The following entries cover 13 crystals of three elements. Their minimum optical phonon frequency and density are calculated values, obtained with PET-OMat-S in UPET 0.3.1.

| crystal | min. optical phonon at Γ (cm⁻¹) | density (g/cm³) |
|---|---|---|
| Mg5Se2S3 (Cm) | 64.06 | 2.539 |
| KNaTe (P4/nmm) | 59.37 | 2.928 |
| GdB3C3 (R3m) | 140.03 | 5.371 |
| NiWP2 (P-3m1) | 136.64 | 9.258 |
| ZrHfPd6 (P4/mmm) | 57.12 | 11.640 |
| Fe2NiPd (Pmm2) | 107.71 | 9.132 |
| Ta3MoSi4 (Pm) | 104.77 | 10.291 |
| Sn3Pb5Se8 (P2/m) | -49.02 | 7.191 |
| Ca3SbAs (Pm-3m) | -60.65 | 3.171 |
| Pd4SiGe (P4/mmm) | 102.44 | 8.934 |
| Co2RuSi (Heusler) | 163.11 | 8.590 |
| Ta3NiC4 (Immm) | 93.39 | 12.938 |
| MnTlNi2 (Heusler) | 133.53 | 10.921 |

At one end of the range stands Ta3NiC4, with a density of 12.938 g/cm³. At the other stands Mg5Se2S3, with 2.539 g/cm³. The values give no sign of a systematic link between the minimum optical phonon frequency and the density. The 4 crystals that contain nickel have a mean density of 10.562 g/cm³, against 6.739 g/cm³ for the others. Where the table gives a phonon frequency with a minus sign, the frequency is imaginary, and the structure cannot be regarded as stable in this form.